The table below collects the electron affinity and minimum direct gap of 9 films that contain aluminium, all of which were calculated with HSE06@PBE in GPAW 26.7.0. The crystal structures used in these calculations had previously been relaxed with PBE.

\begin{tabular}{lrrrr}
\hline
crystal & crystal structure & film & electron affinity (eV) & minimum direct gap (eV) \\
\hline
Al5GaAs4P2(010) & Cm & 6.0 Å & 4.740 & 1.0 \\
Al3AsP2(100) & Pmn2\_1 & 5.9 Å & 4.908 & 1.3 \\
Al4GaP5(100) & I-4 & 17.4 Å & 4.446 & 1.8 \\
Al2InN3(11-20) & P3m1 & 4.9 Å & 4.070 & 1.8 \\
AlGa2AsP2(11-20) & P3m1 & 7.9 Å & 3.861 & 2.3 \\
Al4SbAs3(010) & Cm & 4.1 Å & 3.437 & 2.6 \\
Al5As2P3(100) & Imm2 & 4.0 Å & 3.443 & 2.9 \\
Al2AsP(11-20) & P3m1 & 4.0 Å & 3.415 & 3.0 \\
AlH3(11-20) & R-3c & 9.0 Å & 4.276 & 3.4 \\
\hline
\end{tabular}

The largest minimum direct gap in the table is found for AlH3(11-20), namely 3.4 eV, and the smallest for Al5GaAs4P2(010), namely 1.0 eV. In most cases, a crystal whose electron affinity is larger than that of another has the smaller minimum direct gap of the two, though some pairs depart from this pattern. An exception can be seen in AlH3(11-20) compared with Al4SbAs3(010), since AlH3(11-20) has a larger electron affinity (4.276 eV as opposed to 3.437 eV) but a larger minimum direct gap (3.4 eV as opposed to 2.6 eV). For the 3 crystals that contain gallium, the minimum direct gap averages 1.7 eV, whereas for the remaining crystals it averages 2.5 eV.